For 16 crystals of space group P-6m2 that contain carbon, the volume per atom and density were calculated with PBE, using the unnamed plane-wave code, and are given below. The column of mean atomic mass was derived from the formulas alone.

<table>
<tr><th>crystal</th><th>volume per atom (Å³)</th><th>density (g/cm³)</th><th>mean atomic mass (u)</th></tr>
<tr><td>W5C</td><td>14.60</td><td>17.7</td><td>155.20</td></tr>
<tr><td>WC</td><td>10.53</td><td>15.4</td><td>97.93</td></tr>
<tr><td>Hf5C3</td><td>20.27</td><td>9.5</td><td>116.06</td></tr>
<tr><td>ZrHf2C3</td><td>15.64</td><td>8.6</td><td>80.71</td></tr>
<tr><td>WC4</td><td>10.21</td><td>7.5</td><td>46.38</td></tr>
<tr><td>Ba2TaC2</td><td>23.29</td><td>6.8</td><td>95.93</td></tr>
<tr><td>NbCrC3</td><td>9.95</td><td>6.0</td><td>36.19</td></tr>
<tr><td>TiC</td><td>10.18</td><td>4.9</td><td>29.94</td></tr>
<tr><td>Cr2AlC</td><td>12.70</td><td>4.7</td><td>35.75</td></tr>
<tr><td>C</td><td>5.70</td><td>3.5</td><td>12.01</td></tr>
<tr><td>Si2B2C</td><td>9.67</td><td>3.1</td><td>17.96</td></tr>
<tr><td>Si4C</td><td>14.24</td><td>2.9</td><td>24.87</td></tr>
<tr><td>Ti2C5</td><td>12.92</td><td>2.9</td><td>22.26</td></tr>
<tr><td>SiHC</td><td>8.80</td><td>2.6</td><td>13.70</td></tr>
<tr><td>Al2C3</td><td>12.83</td><td>2.3</td><td>18.00</td></tr>
<tr><td>B3C2</td><td>9.57</td><td>2.0</td><td>11.29</td></tr>
</table>

No crystal in the table had a density above that of W5C, which was 17.7 g/cm³, or below that of B3C2, which was 2.0 g/cm³. In most cases, a higher density went with a higher mean atomic mass. C and Al2C3 went against this. With a density of 3.5 g/cm³, C exceeded Al2C3, at 2.3 g/cm³, yet the mean atomic mass of C was 12.01 u and thus lower than the 18.00 u of Al2C3. Compared with C, Al2C3 had heavier atoms but a larger volume per atom (12.83 Å³ against 5.70 Å³), and this made it the less dense of the two. Of the crystals in the table, 3 contain tungsten. Their density averaged 13.5 g/cm³, whereas the others averaged 4.6 g/cm³. Measured volumes are usually slightly smaller than those from PBE, so the densities from PBE tend to be slightly too low.